**Computed band gaps, crystals of space group P-4m2**

The table below lists the band gaps of 9 crystals of space group P-4m2, which we calculate with revPBE in PySCF 2.15.1. We relax the crystal structures with PBE before these calculations. Unlike the other values, the mean atomic mass follows directly from the formula.

\begin{tabular}{lrr}
\hline
crystal & band gap (eV) & mean atomic mass (u) \\
\hline
GaAlSb2 & 0.44 & 85.06 \\
Al2SbAs & 0.83 & 62.66 \\
GaAlAs2 & 0.90 & 61.64 \\
SiSnC2 & 1.27 & 42.70 \\
LaNbO4 & 1.36 & 49.30 \\
LuNbO4 & 1.38 & 55.31 \\
AlInP2 & 1.64 & 50.94 \\
Al2GaInP4 & 1.67 & 45.30 \\
GaAlP2 & 1.74 & 39.66 \\
\hline
\end{tabular}

Of all crystals in the table, GaAlP2 has the largest band gap (1.74 eV) and GaAlSb2 the smallest (0.44 eV). Crystals with a higher mean atomic mass mostly have a smaller band gap. Compare AlInP2 with SiSnC2: AlInP2 has the higher mean atomic mass, 50.94 u against 42.70 u, while its band gap of 1.64 eV is larger than the 1.27 eV of SiSnC2. Each step down the group in GaAlP2 1.74 eV, GaAlAs2 0.90 eV, GaAlSb2 0.44 eV brings a drop in the band gap. The 3 crystals that contain phosphorus have a mean band gap of 1.68 eV, the others one of 1.03 eV.